Calculated ionisation energy, minimum direct gap and electron affinity for films with (11-20) faces

I calculated the ionisation energy, minimum direct gap and electron affinity of 11 films with (11-20) faces with PBE0@PBE. The program used was GPAW 26.7.0. The results are collected in the table. A relaxation with LDA was done first. The calculations here use the resulting structures.

\begin{tabular}{lrrrrr}
\hline
crystal & crystal structure & film & ionisation energy (eV) & minimum direct gap (eV) & electron affinity (eV) \\
\hline
B3SbAsP(11-20) & P3m1 & 6.8 Å & 5.7 & 1.940 & 4.098 \\
Mg2ZnCdO4(11-20) & P3m1 & 8.2 Å & 7.2 & 3.894 & 3.294 \\
Zn2CdTe3(11-20) & P3m1 & 8.7 Å & 6.1 & 3.268 & 2.787 \\
Cs2ICl(11-20) & R-3m & 10.0 Å & 6.2 & 5.409 & 0.803 \\
Mg3ZnO4(11-20) & P3m1 & 6.4 Å & 7.3 & 4.929 & 2.328 \\
Si3Ge(11-20) & P3m1 & 3.8 Å, H-capped & 6.4 & 4.683 & 1.998 \\
SnC(11-20) & wurtzite & 7.1 Å, H-capped & 5.6 & 4.300 & 1.339 \\
NaNbO3(11-20) & R3c & 10.8 Å & 8.1 & 5.220 & 2.902 \\
InAlN2(11-20) & P3m1 & 4.9 Å & 6.3 & 2.527 & 3.776 \\
NaAlSeS(11-20) & R3m & 12.6 Å & 5.9 & 3.711 & 2.196 \\
AlGaSbAs(11-20) & R3m & 8.3 Å & 5.5 & 2.350 & 3.543 \\
\hline
\end{tabular}

The electron affinity and the minimum direct gap seem to move in opposite directions. There may be exceptions to this. Comparing NaNbO3(11-20) and SnC(11-20) shows an exception. The electron affinity is larger for NaNbO3(11-20) (2.902 eV) than for SnC(11-20) (1.339 eV). The minimum direct gap, however, is larger for NaNbO3(11-20) (5.220 eV) than for SnC(11-20) (4.300 eV). The tendency also fails for Mg2ZnCdO4(11-20) and Zn2CdTe3(11-20). Mg2ZnCdO4(11-20) has an electron affinity of 3.294 eV, while Zn2CdTe3(11-20) has 2.787 eV. So Mg2ZnCdO4(11-20) has the larger electron affinity. Its minimum direct gap is larger, though, with 3.894 eV against 3.268 eV for Zn2CdTe3(11-20). The largest minimum direct gap in the table belongs to Cs2ICl(11-20) (5.409 eV). The smallest minimum direct gap belongs to B3SbAsP(11-20) (1.940 eV). Of the crystals in the table, 3 contain aluminium. Their mean minimum direct gap is 2.863 eV. The mean minimum direct gap of all others is 4.205 eV.